We calculate the formation energy and band gap of 9 crystals that contain rhenium with PBE in ABINIT 10.8.3 and collect the values in the table below. The formula alone fixes the mean atomic mass, so it is not a calculated result.

```
crystal            mean atomic mass (u)  formation energy (eV/atom)  band gap (eV)
ReWMoO9 (P2/m)                     50.8                     -1.8689            0.0
K2ReCl6 (Fm-3m)                    53.0                     -1.3434            1.2
K2ReBr3Cl3 (R3m)                   67.8                     -1.2109            1.1
ReB2 (P6_3/mmc)                    69.3                     -0.4324            0.0
ReP3 (Pnma)                        69.8                     -0.3523            0.2
ReWP4 (Cm)                         82.3                     -0.3234            0.0
BaReH9 (P6_3/mmc)                  30.2                     -0.2894            3.9
CaReH9 (P6_3/mmc)                  21.4                     -0.2175            3.3
ReMo (R-3m)                       141.1                      0.2130            0.0
```

The table shows a tendency for the mean atomic mass to decrease as the band gap increases. ReP3 and ReWMoO9 go against this tendency: ReP3 has the larger band gap (0.2 eV against 0.0 eV), yet its mean atomic mass is higher (69.8 u against 50.8 u).